## Calculated maximum atomic spin moment and lattice parameter b for crystals of space group C2 that contain oxygen

For 7 crystals of space group C2 that contain oxygen we calculated the maximum atomic spin moment and lattice parameter b with PBEsol in Quantum ESPRESSO 7.5, and the results are gathered in the table below.

| crystal | max. spin moment of an atom (μB) | b (Å) |
|---|---|---|
| Ta2FeCuO7 | 3.620 | 8.362 |
| Li7Mn4CoO12 | 3.056 | 8.424 |
| Li7Mn4RhO12 | 3.084 | 8.536 |
| Li7Mn4IrO12 | 3.068 | 8.553 |
| V2MnCrO7 | 3.650 | 8.503 |
| V2FeCuO7 | 3.553 | 8.305 |
| V2MnCoO7 | 3.598 | 8.449 |

The largest maximum atomic spin moment in the table belongs to V2MnCrO7 (3.650 μB), and the smallest to Li7Mn4CoO12 (3.056 μB). No clear trend links the lattice parameter b to the maximum atomic spin moment in the data shown here. Averaged over the 3 crystals that contain lithium, the maximum atomic spin moment is 3.069 μB, compared with 3.605 μB for the rest.